Here are the calculated surface energy and mean nearest-neighbour distance of 16 films with (111) faces. Method: MEAM, run in LAMMPS 22 Jul 2025.

| crystal | crystal structure | film | surface energy (J/m²) | mean nearest-neighbour distance (Å) |
|---|---|---|---|---|
| W(111) | bcc | 4.6 Å | 4.113 | 2.53 |
| Mo(111) | bcc | 6.3 Å | 3.002 | 2.69 |
| Ir(111) | fcc | 6.6 Å | 2.837 | 2.72 |
| Rh(111) | fcc | 8.7 Å | 2.601 | 2.69 |
| V(111) | bcc | 3.4 Å | 2.562 | 2.29 |
| Fe3Pt(111) | Cu3Au type | 8.6 Å | 2.318 | 2.57 |
| TiPt3(111) | Cu3Au type | 13.5 Å | 2.221 | 2.78 |
| Co(111) | fcc | 14.2 Å | 2.089 | 2.47 |
| AlPt3(111) | Cu3Au type | 4.5 Å | 1.787 | 2.71 |
| Ni(111) | fcc | 6.0 Å | 1.599 | 2.47 |
| MnNi3(111) | Cu3Au type | 6.1 Å | 1.559 | 2.49 |
| Cu(111) | fcc | 12.4 Å | 1.169 | 2.53 |
| Al3Co(111) | Cu3Au type | 8.7 Å | 1.153 | 2.59 |
| NiCu2(111) | fluorite | 15.9 Å | 0.941 | 2.34 |
| Ag(111) | fcc | 14.4 Å | 0.833 | 2.85 |
| Al(111) | fcc | 7.0 Å | 0.628 | 2.86 |

In mean nearest-neighbour distance, V(111) sits at the bottom with 2.29 Å. Al(111) sits at the top with 2.86 Å. We see no clear link between the mean nearest-neighbour distance and the surface energy here.